I ran LDA calculations in CP2K for 8 crystals that contain antimony and collected their density of states near the Fermi level and formation energy in the table below. The mean atomic mass in the table is not a calculated result. It follows directly from the chemical formula.

| crystal | structure | DOS within 0.2 eV of the Fermi level (states/eV per atom) | mean atomic mass (u) | formation energy (eV/atom) |
|---|---|---|---|---|
| Ga2BSbN2 | P3m1 | 0.15 | 50 | -0.19 |
| Ga4SbN3 | P3m1 | 0.15 | 55 | -0.47 |
| AlInSbP | R3m | 0.07 | 74 | -0.24 |
| ScIn2SbP2 | P-6m2 | 0.40 | 76 | -0.02 |
| Al2InBSb4 | P3m1 | 0.09 | 83 | 0.15 |
| GaSb | P4/mmm | 0.46 | 96 | 0.16 |
| NiSb2 | Pnnm | 0.41 | 101 | -0.15 |
| Bi2SbTe2S | P-3m1 | 0.55 | 138 | -0.08 |

I find the highest density of states near the Fermi level for Bi2SbTe2S, 0.55 states/eV per atom, and the lowest density of states near the Fermi level for AlInSbP, 0.07 states/eV per atom. I see a tendency for the mean atomic mass to follow the density of states near the Fermi level: where the density of states near the Fermi level is higher, the mean atomic mass is mostly higher too. Not every crystal fits. Compared with AlInSbP, Ga2BSbN2 has a higher density of states near the Fermi level (0.15 states/eV per atom versus 0.07 states/eV per atom) but a lower mean atomic mass (50 u versus 74 u).